For 15 crystals that contain magnesium, the table reports the minimum direct gaps as calculated with HSE06@PBE in GPAW. The crystal structures come from an earlier relaxation with a different method, PBEsol. The formula of each crystal fixes its mean atomic mass, so this column is not a calculated result.

| crystal | mean atomic mass (u) | minimum direct gap (eV) |
|---|---|---|
| Mg3CdHg4O8 (Pm) | 70 | 0.785 |
| MgCdSnO3 (P3m1) | 51 | 1.185 |
| MgGeN2 (R3m) | 31 | 1.474 |
| MgZnGe2O4 (P3m1) | 37 | 2.372 |
| MgAs2O6 (P4_2/mnm) | 30 | 2.436 |
| Mg3Te2S (P3m1) | 60 | 2.457 |
| Mg3PbTe2Se2 (Cm) | 87 | 2.720 |
| MgZnSeS (R3m) | 50 | 2.985 |
| MgSnO2 (P2_1/m) | 44 | 3.208 |
| Mg2SnO4 (spinel) | 33 | 3.709 |
| Mg3ZnO4 (P-6m2) | 25 | 4.438 |
| Mg2Zn2SiGeO8 (Imm2) | 29 | 4.475 |
| MgO (Pm-3n) | 20 | 4.499 |
| Mg6WSeO12 (R-3) | 30 | 4.792 |
| Li6MgF8 (Fm-3m) | 15 | 10.738 |

Crystals with a higher mean atomic mass tend to have a smaller minimum direct gap, though not in every case. Mg3PbTe2Se2 runs against this trend. Its mean atomic mass is higher than that of MgGeN2 (87 u against 31 u), yet its minimum direct gap is larger (2.720 eV against 1.474 eV). Of all entries, Li6MgF8 has the largest minimum direct gap (10.738 eV) and Mg3CdHg4O8 the smallest minimum direct gap (0.785 eV). Whether all of these crystals can be made does not follow from such calculations. Some exist only on paper.